Electron affinity, band gap and ionisation energy of films with (010) faces

Below are 13 films with (010) faces. For each one, the table shows the electron affinity, band gap and ionisation energy that come out of our PBEsol calculations in VASP.

| crystal | crystal structure | film | electron affinity (eV) | band gap (eV) | ionisation energy (eV) |
|---|---|---|---|---|---|
| Li2NbSbO6(010) | Amm2 | 10.0 Å | 6.2 | 1.36 | 7.568 |
| ZrHfS4(010) | P2_1/c | 9.4 Å | 5.6 | 0.75 | 6.385 |
| AlAuS3(010) | Cc | 16.9 Å | 5.6 | 0.43 | 6.025 |
| MgCd2Te2Se(010) | Cm | 6.7 Å | 3.7 | 1.83 | 5.558 |
| Ga2Se3(010) | – | 12 Å, Se at the surface | 4.1 | 1.25 | 5.387 |
| LaSbO4(010) | Pbcn | 12.9 Å | 2.6 | 2.73 | 5.326 |
| AlBN2(010) | Pmc2_1 | 15.0 Å | 3.2 | 2.08 | 5.302 |
| Ga5InP6(010) | Cm | 17.5 Å | 4.4 | 0.93 | 5.295 |
| Al3GaIn2As3P3(010) | Cm | 18.2 Å | 4.2 | 1.01 | 5.252 |
| AlAuAsBr(010) | Cc | 18.2 Å | 3.6 | 1.65 | 5.236 |
| Si3Ge(010) | Imm2 | 6.4 Å, H-capped | 3.6 | 1.00 | 4.619 |
| SrCaCd4Sb4(010) | C2/m | 7.0 Å | 3.7 | 0.37 | 4.099 |
| BaH2(010) | Pnma | 8.2 Å | 1.2 | 2.46 | 3.624 |

When the ionisation energy goes up, the electron affinity mostly goes up with it. Not every pair follows it. LaSbO4(010) has an ionisation energy of 5.326 eV and SrCaCd4Sb4(010) one of 4.099 eV, but the electron affinity of LaSbO4(010) is 2.6 eV, which is smaller than the 3.7 eV of SrCaCd4Sb4(010). The same thing happens with MgCd2Te2Se(010) and Ga5InP6(010). Going from Ga5InP6(010) to MgCd2Te2Se(010), the ionisation energy rises from 5.295 eV to 5.558 eV, and still the electron affinity of MgCd2Te2Se(010), at 3.7 eV, is smaller than the 4.4 eV of Ga5InP6(010). If we scan the ionisation energy column, Li2NbSbO6(010) comes out on top and BaH2(010) ends up at the bottom.